Here 11 films that contain platinum are set side by side by their mean nearest-neighbour distance, surface energy and density of states near the Fermi level. Every value was computed with PBEsol using the unnamed plane-wave code.

```
crystal,crystal structure,film,mean nearest-neighbour distance (Å),surface energy (J/m²),DOS within 0.2 eV of the Fermi level (states/eV per atom)
NiPtSi2(010),Pmc2_1,11.6 Å,2.3116,2.3,0.486
Co2Ni2Pt(11-20),R3m,3.9 Å,2.3472,2.5,1.409
PtSi(010),Pnma,7.2 Å,2.3705,1.7,0.373
AgAu2Pt3(010),Amm2,5.5 Å,2.6456,1.6,0.791
Ta8Pt(100),I4/mmm,4.8 Å,2.7010,3.3,1.079
Ni2Pd3PtSi3(010),Amm2,5.3 Å,2.3085,2.2,0.351
ZnCuAgPt(110),Pmm2,11.2 Å,2.5943,1.3,0.382
FeNi2Pt2(10-11),R-3m,9.1 Å,2.4585,2.3,1.258
BaPt4Si4(100),I4/m,12.7 Å,2.4681,1.4,0.381
Ni2Pt(001),Immm,11.6 Å,2.5015,2.4,1.663
Mg2TaPt3(101),P4/mmm,11.1 Å,2.6905,2.0,0.455
```

In most cases, the crystals with the higher density of states near the Fermi level are also the ones with the higher surface energy. AgAu2Pt3(010) and Ni2Pd3PtSi3(010) go against the tendency: AgAu2Pt3(010) has the higher density of states near the Fermi level of the two (0.791 states/eV per atom against 0.351 states/eV per atom), while its surface energy is lower (1.6 J/m² against 2.2 J/m²). Likewise, the density of states near the Fermi level of ZnCuAgPt(110) is higher than that of PtSi(010), 0.382 states/eV per atom against 0.373 states/eV per atom, and still its surface energy is lower, with 1.3 J/m² for ZnCuAgPt(110) compared with 1.7 J/m² for PtSi(010).